**A comparison of maximum atomic spin moment, mean nearest-neighbour distance and density for crystals of two elements**

The 17 crystals of two elements in the table below are compared by their maximum atomic spin moment, mean nearest-neighbour distance and density, which were computed with the unnamed plane-wave code at the PBE level. The mean atomic mass in the table is not a result of the calculations, since it follows directly from the chemical formula.

```
crystal,structure,max. spin moment of an atom (μB),mean nearest-neighbour distance (Å),density (g/cm³),mean atomic mass (u)
ReTe2,Pa-3,0.51,2.7080,10.363,147.14
FePb,P2_13,2.66,2.7784,11.103,131.52
FePt,CsCl type,3.05,2.6487,14.564,125.46
MnPt,CsCl type,3.91,2.7050,13.624,125.01
FePd3,P4/mmm,3.38,2.7452,10.592,93.78
Cd4Co3,C2/m,1.47,2.5654,8.691,89.49
NdS,rock salt,3.36,2.8914,6.056,88.15
Ni3Sb,R-3m,0.57,2.4869,8.393,74.46
Cu3Ru,Fm-3m,1.06,2.5456,9.536,72.93
Cr2Br5,C2/c,3.41,2.5261,4.306,71.93
MnSe2,Fd-3m,2.92,2.4799,5.451,70.96
Ni3Pd,Fm-3m,0.70,2.5143,9.584,70.62
Co9Cu5,P3m1,1.69,2.4722,8.926,60.58
FeCo3,P4/mmm,2.65,2.4758,8.873,58.16
MnS,NiAs type,3.86,2.5269,4.479,43.50
MoO2,P4_2/mnm,1.15,2.0126,6.100,42.65
Ni2O3,R-3c,0.40,1.9297,6.007,33.08
```

There is a tendency in the table for a higher density to go together with a higher mean atomic mass, even if not every crystal fits it. When Ni3Pd and NdS are compared, the tendency is reversed: Ni3Pd has the higher density, 9.584 g/cm³ against 6.056 g/cm³, yet its mean atomic mass is lower, 70.62 u against 88.15 u.

It may seem surprising that NdS is less dense than Ni3Pd even though its atoms are heavier. The explanation is that each atom of NdS occupies 24.171 Å³, against 12.236 Å³ for Ni3Pd, and since density is mean atomic mass over volume per atom, the extra space more than makes up for the heavier atoms. Among the 4 crystals that contain iron, the density averages 11.283 g/cm³, whereas the other crystals average 7.809 g/cm³.